Density and volume per atom in a set of crystals that contain zinc

For 11 crystals that contain zinc, the table gives the density and volume per atom. These values come from calculations with PBE, carried out in VASP 6.6.1. Unlike the other columns, the mean atomic mass needs no calculation beyond the chemical formula.

```
crystal          structure  density (g/cm³)  volume per atom (Å³)  mean atomic mass (u)
Mg2ZnS3               Pmm2              2.9                  19.9                  35.0
Mg3ZnS4                 P1              3.1                  17.6                  33.3
ZnCdSe4S2               P1              3.9                  29.6                  69.7
MgZn3Se3S             P3m1              4.3                  23.5                  61.2
Zn5Se2S3                Cm              4.5                  21.5                  58.1
ZnO4                 Pm-3m              4.7                   9.2                  25.9
Zn2BeTe3              P4mm              5.0                  28.9                  87.1
ZnCd3Se3S               P1              5.1                  27.2                  83.9
ZnSe2                 Pnnm              5.6                  22.2                  74.4
Zn5Be2CdHg4Te12         P1              6.2                  31.1                 116.3
ZnCd2Se3             P-3m1              6.6                  22.2                  87.9
```

If we compare the volume per atom with the mean atomic mass, we find that the two rise together for the most part. The tendency does not always hold. For ZnCdSe4S2 the volume per atom is 29.6 Å³, for ZnCd2Se3 it is 22.2 Å³. The mean atomic mass of ZnCdSe4S2 is 69.7 u, which is lower than the 87.9 u of ZnCd2Se3. Among the crystals, 4 contain cadmium. Their mean volume per atom is 27.5 Å³, whereas that of the others is 20.4 Å³. Of all the crystals listed, Zn5Be2CdHg4Te12 has the largest volume per atom (31.1 Å³) and ZnO4 the smallest (9.2 Å³).